# Results for crystals of space group Fmmm: density and volume per atom

I ran r2SCAN calculations in the unnamed plane-wave code for 13 crystals of space group Fmmm, and the table gives their density and volume per atom. The mean atomic mass column is derived from the formulas, not from the calculations.

\begin{tabular}{lrrr}
\hline
crystal & mean atomic mass (u) & density (g/cm³) & volume per atom (Å³) \\
\hline
Sr & 87.6 & 2.56 & 56.89 \\
Sc & 45.0 & 2.95 & 25.31 \\
ZrB2 & 37.6 & 5.00 & 12.48 \\
I & 126.9 & 5.20 & 40.55 \\
Sb & 121.8 & 7.51 & 26.91 \\
Nb & 92.9 & 8.24 & 18.72 \\
Ni & 58.7 & 8.45 & 11.53 \\
Cu & 63.5 & 8.77 & 12.04 \\
Pd & 106.4 & 10.88 & 16.24 \\
Rh & 102.9 & 11.80 & 14.48 \\
Hf & 178.5 & 12.20 & 24.30 \\
Ta & 180.9 & 15.98 & 18.80 \\
W & 183.8 & 18.23 & 16.75 \\
\hline
\end{tabular}

The highest density in the table belongs to W (18.23 g/cm³), the lowest to Sr (2.56 g/cm³). Where the mean atomic mass is higher, the density is mostly higher too.

The tendency does not hold for I and Cu. With 126.9 u against 63.5 u, I has the higher mean atomic mass, but its density, 5.20 g/cm³, is lower than that of Cu, 8.77 g/cm³. More room per atom makes I the less dense crystal. With 40.55 Å³ against 12.04 Å³ for Cu, the volume outweighs the heavier atoms of I. Comparing Sr with ZrB2 gives another exception, since for Sr a higher mean atomic mass (87.6 u against 37.6 u) comes together with a density that is lower (2.56 g/cm³ against 5.00 g/cm³). Although the atoms of Sr are heavier, it is less dense than ZrB2. The reason is the volume per atom: 56.89 Å³ for Sr against 12.48 Å³ for ZrB2.